**Films that contain oxygen: ionisation energy, electron affinity and band gap**

We calculated the ionisation energy, electron affinity and band gap for 11 films that contain oxygen, using PW91 in SIESTA 5.4.2, and collected the results in the table that follows. The starting point is a set of structures relaxed with PBEsol, a different method from the one behind these results.

\begin{tabular}{lrrrrr}
\hline
crystal & crystal structure & film & ionisation energy (eV) & electron affinity (eV) & band gap (eV) \\
\hline
TiTaO4(110) & I4\_1md & 9.5 Å & 4.61 & 4.4 & 0.2 \\
Si4SbN3O2(110) & – & 9 Å, Sb at the surface & 4.82 & 4.1 & 0.7 \\
V2O5(010) & Pmmn & 11.6 Å & 6.43 & 5.2 & 1.2 \\
Ta2O5(010) & Cmmm & 6.5 Å & 5.37 & 3.6 & 1.8 \\
MgGeO3(001) & C2/c & 5.1 Å & 6.21 & 3.4 & 2.8 \\
Ba2YNbO6(110) & Fm-3m & 11.9 Å & 4.94 & 2.1 & 2.9 \\
ZrO2(100) & P4\_2/nmc & 9.0 Å & 5.05 & 2.0 & 3.0 \\
SiO2(0001) & P3\_221 & 7.3 Å & 8.58 & 4.9 & 3.7 \\
HfO2(100) & – & 7 Å, O at the surface & 5.70 & 2.0 & 3.7 \\
YNbO4(001) & P2/c & 5.3 Å & 7.12 & 3.0 & 4.1 \\
NaClO4(001) & Cmcm & 3.6 Å & 7.15 & 1.5 & 5.7 \\
\hline
\end{tabular}

If you sort by electron affinity, the band gaps tend to drop as you go, so a larger electron affinity mostly goes with a smaller band gap. The tendency does not hold for every pair. SiO2(0001) has the larger electron affinity (4.9 eV against 3.4 eV for MgGeO3(001)), yet its band gap of 3.7 eV is larger than that of MgGeO3(001), at 2.8 eV. V2O5(010) comes out with the largest electron affinity in the table, 5.2 eV, while NaClO4(001) has the smallest, 1.5 eV.